Computed mean nearest-neighbour distance, band gap and lattice parameter c of crystals of space group Cmmm

For each of 10 crystals of space group Cmmm, the mean nearest-neighbour distance, band gap and lattice parameter c were calculated with AM05 in Quantum ESPRESSO and entered in the table below.

```
crystal  mean nearest-neighbour distance (Å)  band gap (eV)  c (Å)
ZrSnS4                                  2.51          0.000   3.72
HfSnO4                                  2.08          2.241   3.20
ZrHfO4                                  2.09          3.655   3.23
HfSnS4                                  2.50          0.000   3.72
TiSnO4                                  1.98          1.716   3.07
Ta2O5                                   1.94          2.128   3.87
GeSnO4                                  1.93          0.832   3.06
HfSiO4                                  1.85          1.830   2.95
HfTiO4                                  1.99          2.159   3.09
ZrSnO4                                  2.09          2.084   3.22
```

No crystal in the table exceeds Ta2O5 in lattice parameter c (3.87 Å), and none falls below HfSiO4 (2.95 Å). Sorting the table by lattice parameter c shows the mean nearest-neighbour distance increasing for the most part. Ta2O5 and ZrSnO4 do not fit the pattern. With 3.87 Å, Ta2O5 has a larger lattice parameter c than ZrSnO4 with 3.22 Å, yet the mean nearest-neighbour distance of Ta2O5 (1.94 Å) is smaller than that of ZrSnO4 (2.09 Å). No monotonic trend in the lattice parameter c emerges down the group: TiSnO4 3.07 Å, ZrSnO4 3.22 Å, HfSnO4 3.20 Å.

The band gaps from AM05 are usually lower than measured values.